For 18 crystals that contain oxygen we calculated the maximum atomic spin moment and degree of spin polarisation near the Fermi level with PBE+U, using VASP, and collected the results in the table below. All crystal structures were first relaxed with PBE, and the calculations were then done on those structures. No calculation went into the mean atomic mass. It is derived from the formula of each crystal.

| crystal | structure | max. spin moment of an atom (μB) | mean atomic mass (u) | degree of spin polarisation (%) |
|---|---|---|---|---|
| NbV2O6 | P-3m1 | 1.688 | 32 | 98.1 |
| LaNi2BO6 | R32 | 1.679 | 36 | 92.5 |
| Mn3Fe2O5 | R-3m | 4.601 | 36 | 98.6 |
| Ba2MnCoO6 | P4/mmm | 3.139 | 48 | 44.4 |
| La2MgMoO6 | R-3 | 1.802 | 49 | 100.0 |
| SrRuO3 | cubic perovskite | 1.441 | 47 | 9.6 |
| SrCaFe2O4 | I4/mmm | 3.779 | 38 | 54.0 |
| Mn3Co2O5 | R-3m | 4.536 | 36 | 37.6 |
| VO2 | P4_2/mnm | 1.179 | 28 | 100.0 |
| MnO | P4_2/mmc | 4.093 | 35 | 22.2 |
| MoGeO4 | Cmmm | 1.021 | 39 | 0.4 |
| Sr3Ni2O5 | Immm | 1.074 | 46 | 7.8 |
| TiIn3O6 | R3 | 0.434 | 49 | 66.7 |
| TiVO4 | I-4m2 | 1.122 | 27 | 100.0 |
| Cr2FeAuO4 | C2/m | 3.349 | 53 | 51.5 |
| La2VCrO6 | P4/mmm | 2.784 | 48 | 100.0 |
| GaCuO2 | P3m1 | 0.087 | 41 | 47.0 |
| Mn3Cu2O5 | R-3m | 4.421 | 37 | 100.0 |

Of the crystals in the table, 4 contain vanadium. Their degree of spin polarisation near the Fermi level averages 99.5 %, while the other crystals average 52.3 %. In this table the mean atomic mass and the degree of spin polarisation near the Fermi level show no clear relation.